# Calculated densities of states near the Fermi level of crystals that contain carbon

Calculations with AM05, run in Quantum ESPRESSO 7.5, supplied the densities of states near the Fermi level of the 11 crystals that contain carbon collected in the table below. Keep in mind where the structures come from. They were relaxed earlier with r2SCAN. The mean atomic mass is listed for reference. It was not computed. It is fixed by the formula.

| crystal | structure | mean atomic mass (u) | DOS within 0.2 eV of the Fermi level (states/eV per atom) |
|---|---|---|---|
| NbSiC2 | P6_3mc | 36 | 0.438 |
| Ti3Mo2C2N3 | R3m | 40 | 0.445 |
| TiNbCN | P4/mmm | 42 | 0.382 |
| MgTi4InC2 | P-6m2 | 44 | 0.604 |
| Ti4InGeC2 | P-6m2 | 50 | 0.407 |
| ZrMo3CN3 | P3m1 | 54 | 0.383 |
| Ti4InSnC2 | P-6m2 | 56 | 0.376 |
| TaSiC2 | P6_3mc | 58 | 0.354 |
| WSiC2 | P6_3mc | 59 | 0.354 |
| TiTaCN | P4/mmm | 64 | 0.365 |
| Hf5Al2C3 | R-3m | 98 | 0.243 |

For MgTi4InC2 the density of states near the Fermi level is 0.604 states/eV per atom. No crystal in the table goes above that. For Hf5Al2C3 it is 0.243 states/eV per atom, and none goes below. A rough rule holds in this set. A higher density of states near the Fermi level tends to come with a lower mean atomic mass. Treat it as a tendency only.

Not every pair follows the trend. For MgTi4InC2 the density of states near the Fermi level is 0.604 states/eV per atom and the mean atomic mass is 44 u. For NbSiC2 they are 0.438 states/eV per atom and 36 u. So MgTi4InC2 has the higher density of states near the Fermi level, but its mean atomic mass is higher. Look also at Ti4InGeC2 and TiNbCN. Here Ti4InGeC2 has the higher density of states near the Fermi level of the two, with 0.407 states/eV per atom against 0.382 states/eV per atom. Still, its mean atomic mass of 50 u is higher than the 42 u found for TiNbCN. Compare two groups. Group one: the 3 crystals that contain indium, with a mean density of states near the Fermi level of 0.462 states/eV per atom. Group two: the rest, with 0.370 states/eV per atom.